For 10 crystals of three elements, the volume per atom, Grüneisen parameter and linear thermal expansion coefficient at 300 K given here were obtained from PBEsol calculations carried out with VASP.

\begin{tabular}{lrrrr}
\hline
crystal & structure & volume per atom (Å³) & Grüneisen parameter at 300 K & linear thermal expansion at 300 K (×10⁻⁶/K) \\
\hline
LuTlTe2 & R-3m & 32.02 & 1.536 & 18 \\
CdHgS2 & Cm & 25.16 & 0.276 & 2 \\
CuAuSn & I4/mmm & 17.74 & 2.720 & 19 \\
Mg4Ag3Au & Im-3m & 17.53 & 2.105 & 20 \\
LiIn2Pt & Heusler & 17.25 & 2.126 & 16 \\
AlB2As3 & I-4m2 & 16.46 & 0.731 & 4 \\
TaNbP2 & Pc & 15.50 & 1.392 & 5 \\
AlPt5P & P4/mmm & 14.77 & 2.731 & 10 \\
GaInO2 & R-3m & 12.68 & 1.492 & 9 \\
CdTiO3 & R-3 & 11.78 & 1.420 & 8 \\
\hline
\end{tabular}

There is a general tendency for the Grüneisen parameter to be larger in crystals whose linear thermal expansion coefficient at 300 K is larger. This is not without exceptions. Mg4Ag3Au, whose linear thermal expansion coefficient at 300 K of 20 ×10⁻⁶/K is larger than that of AlPt5P (10 ×10⁻⁶/K), has a Grüneisen parameter of 2.105, which is smaller than the 2.731 of AlPt5P. At one end of the range stands AlPt5P, whose Grüneisen parameter of 2.731 is the largest in the table, and at the other end CdHgS2, with 0.276.